# Worked example: the ionisation energy, band gap, electron affinity and energy above the bulk of sheets that contain sulfur

The table below lists the ionisation energy, band gap, electron affinity and energy above the bulk of 10 sheets that contain sulfur. All values were calculated with r2SCAN+D3(BJ)-ATM in the unnamed code.

```
crystal,form,ionisation energy (eV),band gap (eV),electron affinity (eV),energy above the bulk (J/m²)
MoS2,single layer,6.13,1.750,4.4,0.3
SnS2,2 layers,7.09,1.923,5.2,0.2
V2Pd3S8,2 layers,6.92,1.516,5.4,0.4
ZrS3,2 layers,6.29,1.487,4.8,0.3
MoSeS,4 layers,5.34,1.170,4.2,0.3
BiSbS3,3 layers,5.98,0.913,5.1,0.2
GaS,single layer,6.47,2.814,3.7,0.2
ZrHfSn2S8,2 layers,6.92,1.610,5.3,0.2
CaBiS2F,single layer,5.02,0.997,4.0,0.5
NbReMoS6,single layer,5.82,1.212,4.6,0.3
```

There is a general tendency for the ionisation energy to be higher where the band gap is larger. Not every crystal fits this picture. For MoS2 the band gap is 1.750 eV, which is larger than the 1.516 eV of V2Pd3S8, but for V2Pd3S8 the ionisation energy is 6.92 eV, and that of MoS2, 6.13 eV, is lower.

Another exception is found when MoSeS is compared with BiSbS3. The band gap of MoSeS is larger, at 1.170 eV compared with 0.913 eV for BiSbS3, but its ionisation energy of 5.34 eV is lower than the value of 5.98 eV for BiSbS3. The band gap ranges from 0.913 eV for BiSbS3 to 2.814 eV for GaS.